### Calculated outward shift of the neighbours, gap between filled and empty levels and maximum shift of a host atom for point defects in crystals that contain sulfur

Below are 8 point defects in crystals that contain sulfur. For each, outward shift of the neighbours, gap between filled and empty levels and maximum shift of a host atom were computed with PBE+D3(BJ) in VASP.

| crystal | crystal structure | defect | mean outward shift of neighbours (Å) | gap between filled and empty levels (eV) | max. shift of a host atom (Å) |
|---|---|---|---|---|---|
| SnSeS | P2_1/m | S-on-Sn antisite, cell of 24 atoms | -0.1 | 0.7 | 0.181 |
| ZrHfSeS3 | Pm | Se-on-S antisite (site 1 of 3), cell of 24 atoms | 0.0 | 0.5 | 0.042 |
| Sb4Te3S3 | R3m | S-on-Te antisite (site 2 of 3), cell of 30 atoms | -0.1 | 0.3 | 0.078 |
| Ga3InSe3S | P3m1 | S-on-Ga antisite (next to 1 Ga and 3 Se), cell of 32 atoms | 0.2 | 0.1 | 0.469 |
| In4TeSe2S | P3m1 | Se-on-In antisite (site 3 of 4), cell of 32 atoms | 0.2 | 0.0 | 1.552 |
| Ga2In2TeSeS2 | P31m | S-on-In antisite (next to 1 In, 1 Se and 2 Te), cell of 24 atoms | -0.1 | 0.0 | 1.071 |
| W2Mo2Se7S | P3m1 | S-on-W antisite (next to 3 S and 3 Se), cell of 36 atoms | 0.1 | 0.0 | 0.142 |
| WSeS | Pm | W vacancy (site 2 of 4), cell of 23 atoms | 0.0 | 0.0 | 0.477 |

Where the maximum shift of a host atom is larger, the gap between filled and empty levels is mostly smaller. One exception is the S-on-Sn antisite in SnSeS. Its maximum shift of a host atom is larger than that of the S-on-Te antisite in Sb4Te3S3, 0.181 Å against 0.078 Å. Yet its gap between filled and empty levels is larger, 0.7 eV against 0.3 eV. A further exception: the S-on-Ga antisite in Ga3InSe3S has a larger maximum shift of a host atom than the S-on-W antisite in W2Mo2Se7S (0.469 Å vs. 0.142 Å), but its gap between filled and empty levels is larger (0.1 eV vs. 0.0 eV). The 3 crystals that contain indium have a mean gap between filled and empty levels of 0.0 eV. The others average 0.3 eV.